Using CP2K at the optB88-vdW level, we computed the density, Poisson's ratio and band gap of 10 crystals of four elements. The table collects these results.

```
crystal            density (g/cm³)  Poisson's ratio  band gap (eV)
ZrHfCN (P3m1)                9.978            0.245          0.000
HfPtSe2S2 (Pm)               7.451            0.266          0.591
Ag2AsPN4 (I-4)               6.357            0.326          1.021
CuBiTeCl2 (Cmcm)             5.861            0.324          1.168
Zn3HgSeS3 (P3m1)             5.211            0.333          0.564
HfSn3SeS7 (Pm)               4.857            0.256          0.000
AlInSbAs (P3m1)              4.679            0.276          0.000
Al3GaSb3P (R3m)              4.106            0.245          0.348
CsSnI2Cl (P4/mmm)            4.016            0.302          0.599
CsSnICl2 (P4/mmm)            3.717            0.315          0.646
```

Among the crystals that contain hafnium, 3 in number, the Poisson's ratio averages 0.256. The other crystals average 0.303. Compare the Poisson's ratio with the band gap: where one is higher, the other is usually larger too. A counterexample is found in Zn3HgSeS3 and CsSnICl2: 0.333 against 0.315 in Poisson's ratio, so Zn3HgSeS3 has the higher Poisson's ratio, but 0.564 eV against 0.646 eV in band gap, so its band gap is smaller.